This file holds Young's modulus and mean nearest-neighbour distance for 12 crystals that contain indium. The values come from PET-OMat-S calculations run in UPET 0.3.1.

| crystal | structure | Young's modulus (GPa) | mean nearest-neighbour distance (Å) |
|---|---|---|---|
| Sc2Al2GaInN6 | P1 | 257.0 | 2.10 |
| Sc2Al2GaInN6 | Cm | 177.3 | 1.98 |
| Al2In5N7 | C2 | 177.2 | 2.03 |
| ScInN2 | P-4m2 | 122.1 | 2.13 |
| In2Fe3 | R-3m | 90.7 | 2.58 |
| AlGaInAs3 | P6_3mc | 81.2 | 2.52 |
| AlGa3In2Sb4As2 | Cm | 65.5 | 2.63 |
| Li4In2CoPd | R3m | 59.9 | 2.67 |
| Al3InCu2 | Fmm2 | 59.1 | 2.59 |
| In3SbPN | P3m1 | 50.2 | 2.43 |
| GaInAg2Te4 | Ama2 | 31.4 | 2.73 |
| Al5GaIn2 | Fmmm | 27.2 | 2.88 |

Sorting by mean nearest-neighbour distance roughly reverses the order by Young's modulus. Crystals with a larger mean nearest-neighbour distance mostly have a lower Young's modulus. Compare AlGa3In2Sb4As2 and In3SbPN. AlGa3In2Sb4As2 has the larger mean nearest-neighbour distance, 2.63 Å against 2.43 Å. But its Young's modulus is higher, 65.5 GPa against 50.2 GPa.